The following table collects the calculated mean nearest-neighbour distance and maximum zone-centre phonon frequency without LO shift of 9 crystals with the fluorite structure. The calculations were carried out in VASP 6.6.1 at the AM05 level.

| crystal | mean nearest-neighbour distance (Å) | max. phonon at Γ, no LO shift (cm⁻¹) |
|---|---|---|
| LuH2 | 2.1511 | 1201 |
| CoSi2 | 2.2962 | 350 |
| NiSi2 | 2.3283 | 336 |
| RuSi2 | 2.4351 | 273 |
| CaF2 | 2.3579 | 313 |
| TiSi2 | 2.5391 | 315 |
| SrF2 | 2.5130 | 276 |
| CaCl2 | 2.8924 | 188 |
| LuBr2 | 2.9498 | 158 |

With respect to the mean nearest-neighbour distance, the extremes are LuBr2 at 2.9498 Å and LuH2 at 2.1511 Å. Crystals with a higher maximum zone-centre phonon frequency without LO shift tend to have a smaller mean nearest-neighbour distance. The tendency does not hold for TiSi2 and RuSi2. With a maximum zone-centre phonon frequency without LO shift of 315 cm⁻¹, TiSi2 exceeds RuSi2 (273 cm⁻¹), but the mean nearest-neighbour distance of TiSi2, 2.5391 Å, is larger than that of RuSi2, 2.4351 Å.